### Table of density, maximum zone-centre phonon frequency without LO shift and mean nearest-neighbour distance for crystals of space group Immm

The table lists the density, maximum zone-centre phonon frequency without LO shift and mean nearest-neighbour distance of 10 crystals of space group Immm, which we calculate with PBEsol in VASP 6.6.1. The column of mean atomic masses needs no calculation, since the formula fixes it.

\begin{tabular}{lrrrr}
\hline
crystal & density (g/cm³) & max. phonon at Γ, no LO shift (cm⁻¹) & mean nearest-neighbour distance (Å) & mean atomic mass (u) \\
\hline
Ag2PdO2 & 8.867 & 475.7 & 2.12 & 71 \\
Ge3SnO8 & 6.345 & 819.0 & 1.91 & 39 \\
Rb2PtS2 & 5.574 & 348.7 & 2.76 & 86 \\
Li2CuO2 & 3.733 & 623.2 & 1.93 & 22 \\
Rb2PtTe2 & 6.034 & 184.2 & 3.03 & 124 \\
Mg2ZnO3 & 4.733 & 488.4 & 2.10 & 27 \\
Ca2PdO3 & 5.020 & 741.9 & 2.07 & 39 \\
Ge2SnS3 & 4.838 & 218.7 & 2.68 & 60 \\
Rb2PtSe2 & 6.072 & 219.3 & 2.87 & 105 \\
Hf3SiO8 & 8.568 & 841.7 & 1.91 & 58 \\
\hline
\end{tabular}

Sorting the rows by mean nearest-neighbour distance shows that the maximum zone-centre phonon frequency without LO shift mostly drops along the way, so a larger mean nearest-neighbour distance tends to mean a lower maximum zone-centre phonon frequency without LO shift. Rb2PtS2 and Ge2SnS3 go against this tendency. The mean nearest-neighbour distance of Rb2PtS2 is larger (2.76 Å against 2.68 Å), yet its maximum zone-centre phonon frequency without LO shift is higher (348.7 cm⁻¹ against 218.7 cm⁻¹). The series Rb2PtS2 348.7 cm⁻¹, Rb2PtSe2 219.3 cm⁻¹, Rb2PtTe2 184.2 cm⁻¹ replaces one element by the next one down the group, and each step lowers the maximum zone-centre phonon frequency without LO shift. Among the crystals that contain oxygen, 6 in all, the mean maximum zone-centre phonon frequency without LO shift is 665.0 cm⁻¹. For the rest it is 242.7 cm⁻¹.